Formation energy, density and mean nearest-neighbour distance of crystals that contain titanium

These are calculated values, not measured ones: formation energy, density and mean nearest-neighbour distance for 18 crystals that contain titanium, computed with PBEsol using VASP. The mean atomic mass column needs no calculation, since it is fixed by the formula.

\begin{tabular}{lrrrr}
\hline
crystal & formation energy (eV/atom) & density (g/cm³) & mean nearest-neighbour distance (Å) & mean atomic mass (u) \\
\hline
TiMnAl2O6 (R3) & -2.7519 & 4.4 & 1.894 & 25.28 \\
Ti3O2 (R-3c) & -2.2435 & 5.4 & 2.057 & 35.12 \\
TiAl (Pmma) & -0.3717 & 3.9 & 2.768 & 37.42 \\
Ti3WO8 (P2/m) & -2.8388 & 6.0 & 1.941 & 37.95 \\
Ca2TiReO6 (Fm-3m) & -2.6341 & 5.8 & 2.095 & 41.02 \\
TiCoSi (P-62m) & -0.8599 & 5.9 & 2.390 & 44.96 \\
Ti2MoSnS8 (C2/m) & -0.8938 & 4.0 & 2.417 & 47.24 \\
TiNb7N8 (P2/m) & -1.3133 & 8.1 & 2.147 & 50.64 \\
La2TiBiO6 (P4/mmm) & -2.4134 & 7.2 & 2.159 & 63.07 \\
ZrTi2Pb3O9 (Pm) & -2.4594 & 8.0 & 2.023 & 63.50 \\
TiAg2HgO4 (P-3m1) & -0.9897 & 8.0 & 2.044 & 66.02 \\
ZrHf3Ti2N6 (Pm) & -1.9475 & 10.3 & 2.177 & 67.21 \\
HfTiCu2Ge2 (Cmcm) & -0.5281 & 9.2 & 2.550 & 83.12 \\
TiPb3O5 (I4/mcm) & -1.7407 & 9.0 & 2.129 & 83.27 \\
TiTa2W2C5 (C2/m) & -0.4447 & 13.3 & 2.145 & 83.75 \\
Ti3Pd5 (P4/mmm) & -0.6265 & 9.3 & 2.643 & 84.46 \\
ZrHfTiSe6 (P3m1) & -0.9694 & 7.1 & 2.623 & 87.93 \\
TiPtMo6 (Pm-3) & -0.1231 & 11.1 & 2.536 & 102.33 \\
\hline
\end{tabular}

There is a tendency for the mean nearest-neighbour distance to be larger where the formation energy is higher. An exception to this is TiAg2HgO4 compared with La2TiBiO6. Its formation energy is higher (−0.9897 eV/atom against −2.4134 eV/atom), and still its mean nearest-neighbour distance (2.044 Å) is smaller than that of La2TiBiO6 (2.159 Å). Of all entries, TiAl has the largest mean nearest-neighbour distance (2.768 Å), while the mean nearest-neighbour distance of TiMnAl2O6 is smallest (1.894 Å).